The table below lists the volume per atom, band gap and density of 9 crystals of three elements. All values were calculated with r2SCAN+D3(BJ) in the unnamed code.

```
crystal       structure  volume per atom (Å³)  band gap (eV)  density (g/cm³)
Sc4CN3            Pm-3m                  11.6           0.00             4.19
YRh3C             Pm-3m                  14.1           0.00             9.63
GaIn3N4          P6_3mc                  14.3           0.45             6.82
SnSb2O4            R-3m                  15.7           0.00             6.44
B2SbN              Amm2                  17.0           0.00             3.85
TiMoS4            P-6m2                  18.5           0.00             4.08
NaLiSe     half-Heusler                  21.7           3.29             2.78
NaBiS2             Cccm                  23.1           1.14             5.33
Bi4Te3Se3          R-3m                  31.9           0.60             7.57
```

Of all the entries, Bi4Te3Se3 shows the largest volume per atom (31.9 Å³), while Sc4CN3 shows the smallest volume per atom (11.6 Å³). The table shows a tendency for the volume per atom to increase along with the band gap, such that crystals with a larger band gap mostly have a larger volume per atom. One deviation concerns GaIn3N4 and TiMoS4. The band gap is larger for GaIn3N4, at 0.45 eV against 0.00 eV, but the volume per atom of GaIn3N4, 14.3 Å³, is smaller than that of TiMoS4, 18.5 Å³. Among the crystals in the table, 3 contain nitrogen. Their mean volume per atom is 14.3 Å³, compared with 20.8 Å³ for the remainder.